The table lists the densities of states near the Fermi level of 16 crystals of two elements, calculated with PBEsol in SIESTA. All structures had previously been relaxed with r2SCAN. The column for mean atomic mass is derived from the formula of each crystal and involves no calculation.

```
crystal,structure,mean atomic mass (u),DOS within 0.2 eV of the Fermi level (states/eV per atom)
V3Pd,Pm-3n,65,1.617
Ti3Mo5,Im-3m,78,1.315
LaSi,Pnma,83,0.877
InFe,P6/mmm,85,0.764
V3Cr5,P4/mmm,52,0.603
V3Mo5,Im-3m,79,0.548
Pd4S,P-42_1c,92,0.534
Ti2O3,R-3c,29,0.529
YNi2,cubic Laves,69,0.528
Al9Ni,P-6m2,30,0.386
CdAu3,Fm-3m,176,0.274
HfGe2,Cmcm,108,0.269
AlCu7,Fm-3m,59,0.258
Li2Ga,Cmcm,28,0.230
Au3Sn,Fm-3m,177,0.194
Si5C3,P3m1,22,0.180
```

V3Pd shows the highest density of states near the Fermi level in the table (1.617 states/eV per atom). The lowest density of states near the Fermi level belongs to Si5C3 (0.180 states/eV per atom). Sorting by density of states near the Fermi level does not produce any recognizable order in the mean atomic mass.